The table below lists the ionisation energy, minimum direct gap and electron affinity of 14 films that contain zirconium, all calculated with PBE in SIESTA. The geometries come from an earlier relaxation with PBEsol.

| crystal | crystal structure | film | ionisation energy (eV) | minimum direct gap (eV) | electron affinity (eV) |
|---|---|---|---|---|---|
| ZrGeO4(010) | Cmmm | 10.0 Å | 6.8 | 0.65 | 6.176 |
| Zr3Sn3Se2S10(110) | – | 8 Å, Se at the surface | 5.8 | 0.72 | 5.125 |
| Zr3Sn3Te2S10(110) | – | 8 Å, Te at the surface | 5.4 | 0.29 | 5.123 |
| ZrS2(001) | P2_1/c | 6.2 Å | 6.4 | 1.23 | 5.121 |
| Zr3S2O4(100) | – | 8 Å, S at the surface | 6.5 | 1.76 | 5.099 |
| ZrSnS4(110) | – | 8 Å, S at the surface | 6.0 | 0.92 | 5.088 |
| BaZrS3(001) | Pnma | 6.9 Å | 5.9 | 1.61 | 4.268 |
| ZrHfC2(10-10) | R-3m | 3.8 Å | 3.3 | 0.50 | 2.933 |
| ZrSiC2(10-10) | P6_3mc | 11.5 Å | 2.7 | 0.33 | 2.545 |
| ZrO2(100) | P4_2/nmc | 5.4 Å | 4.5 | 2.55 | 1.994 |
| SrZrO3(001) | Pnma | 8.6 Å | 5.4 | 3.54 | 1.903 |
| Sr2ZrTiO6(100) | I4/m | 5.6 Å | 5.0 | 3.62 | 1.359 |
| ZrHfO4(001) | P2_1 | 10.4 Å | 4.4 | 3.37 | 1.022 |
| BaLa2ZrO6(001) | P2_1/c | 12.0 Å | 3.9 | 3.02 | 0.945 |

A larger minimum direct gap mostly comes with a smaller electron affinity in this table, though not in every case. Exceptions exist. For ZrS2(001), the minimum direct gap is 1.23 eV and the electron affinity 5.121 eV, for ZrSiC2(10-10) they are 0.33 eV and 2.545 eV, so the minimum direct gap of ZrS2(001) is larger while its electron affinity is larger.

On average, the minimum direct gap is 2.64 eV for the 7 crystals that contain oxygen, and 0.80 eV for the others. For minimum direct gap, the extremes are Sr2ZrTiO6(100) (3.62 eV), with the largest value, and Zr3Sn3Te2S10(110) (0.29 eV), with the smallest value.